Calculated formation energy, mean nearest-neighbour distance and band gap of crystals that contain strontium

The table below gives the formation energy, mean nearest-neighbour distance and band gap of 7 crystals that contain strontium, calculated with PBEsol in CP2K 2026.2. The mean atomic mass is not a calculated result but follows from the formula.

| crystal | structure | formation energy (eV/atom) | mean atomic mass (u) | mean nearest-neighbour distance (Å) | band gap (eV) |
|---|---|---|---|---|---|
| Sr2PdSe3 | Immm | -1.309 | 86.4 | 2.674 | 0.00 |
| SrMgTe2 | P4/mmm | -1.119 | 91.8 | 3.181 | 0.00 |
| Sr3Sn2O7 | Cmcm | -2.300 | 51.0 | 2.179 | 2.01 |
| SrTl2PbI6 | C2/m | -1.116 | 146.5 | 3.270 | 2.19 |
| BaSr2Ti2SnO9 | P3m1 | -2.882 | 44.7 | 2.132 | 2.46 |
| SrCaTiSnO6 | I-4 | -2.707 | 39.0 | 2.076 | 2.89 |
| SrTlI3 | Cmcm | -1.424 | 134.5 | 3.279 | 3.09 |

The values of mean nearest-neighbour distance span the interval between SrCaTiSnO6, with 2.076 Å, and SrTlI3, with 3.279 Å. Where the mean nearest-neighbour distance is larger, the mean atomic mass is generally higher too. The tendency does not hold for SrTlI3 and SrTl2PbI6. Here the crystal with the larger mean nearest-neighbour distance, SrTlI3 (3.279 Å against 3.270 Å), has the lower mean atomic mass (134.5 u against 146.5 u).